Vanadium-doped crystals that contain sulfur: distance to the site's neighbours and change in volume per atom

The values in the table are not measured but calculated: distance to the site's neighbours and change in volume per atom for 6 vanadium-doped crystals that contain sulfur, obtained with PBEsol in GPAW.

| crystal | crystal structure | defect | mean distance to neighbours (Å) | change in volume (%) |
|---|---|---|---|---|
| ZnCd2Te2S | P3m1 | V-doped, cell of 24 atoms | 2.6401 | 0.616 |
| Re4As6S3 | R3m | V-doped, cell of 26 atoms | 2.5399 | -0.125 |
| WS3 | ReO3 type | V-doped, cell of 32 atoms | 2.2936 | -0.754 |
| Ge2Se3S | C2 | V-doped, cell of 36 atoms | 2.2522 | -0.614 |
| ZnCdCu4Sn2S8 | P-42m | V-doped, cell of 32 atoms | 2.2489 | -2.069 |
| TeSO6 | R-3 | V-doped, cell of 32 atoms | 1.8942 | -0.651 |

The change in volume per atom ranges from -2.069 % for V-doped ZnCdCu4Sn2S8 up to 0.616 % for V-doped ZnCd2Te2S. If we order the crystals by change in volume per atom, the distance to the site's neighbours mostly increases along the list as well. A case that runs against it is V-doped Ge2Se3S, whose change in volume per atom of -0.614 % exceeds the -0.754 % of V-doped WS3, while its distance to the site's neighbours of 2.2522 Å is smaller than the value for V-doped WS3, 2.2936 Å.